For 14 single layers, the electron affinity and minimum direct gap were calculated with PBE0@PBE using GPAW. The results are collected in the following table. Structural relaxation had been performed separately, with PBE, before the values reported here were computed.

| crystal | electron affinity (eV) | minimum direct gap (eV) |
|---|---|---|
| BiSb5Se9 | 4.599 | 1.744 |
| As2Te3 | 3.859 | 1.750 |
| Bi2Sb4Te3Se6 | 4.410 | 2.001 |
| Sn2Se3S | 4.836 | 2.224 |
| Zr2PtSe3S3 | 4.214 | 2.351 |
| Bi4Te3Se3 | 4.359 | 2.362 |
| WSe2 | 2.969 | 2.675 |
| MoS2 | 3.624 | 2.833 |
| InS | 4.115 | 3.186 |
| ZnGeBr6 | 5.035 | 3.285 |
| AuI | 2.262 | 3.920 |
| GeI2 | 3.255 | 3.980 |
| MgPbO2 | 1.622 | 4.161 |
| CaBr2 | 1.610 | 7.279 |

Of all crystals listed, CaBr2 shows the largest minimum direct gap (7.279 eV). At the other end of the range stands BiSb5Se9, with 1.744 eV. Crystals with a larger minimum direct gap tend to have a smaller electron affinity, although the relation is not strict. The trend does not hold for all pairs. The minimum direct gap of ZnGeBr6 is larger than that of As2Te3 (3.285 eV against 1.750 eV), but its electron affinity is larger (5.035 eV against 3.859 eV). Taken as a group, the 6 crystals that contain selenium have a mean minimum direct gap of 2.226 eV, against 3.799 eV for the rest of the table.